The band gaps in this table belong to 11 crystals that contain sulfur and result from calculations with PBEsol in GPAW. The mean atomic mass is not a result of the calculations. It follows directly from the formula.

| crystal | band gap (eV) | mean atomic mass (u) |
|---|---|---|
| Mg4Ta2S9 (P-3c1) | 0.987 | 49.84 |
| CaAu2SiS4 (I222) | 0.879 | 73.79 |
| PtSnS4 (Imma) | 0.638 | 73.67 |
| Cd3PbS4 (Amm2) | 0.513 | 84.08 |
| Mg4Te3S (Pm-3m) | 0.457 | 64.01 |
| BiSbTe2S (Pm) | 0.194 | 123.60 |
| CuAgAs2S2 (Pmc2_1) | 0.000 | 64.23 |
| Cu3SeS2 (P-6m2) | 0.000 | 55.62 |
| Ge4Te2SeS (P2/m) | 0.000 | 82.09 |
| BaNbS3 (P6_3/mmc) | 0.000 | 65.28 |
| InS (NiAs type) | 0.000 | 73.44 |

This set of crystals shows no clear link between band gap and mean atomic mass.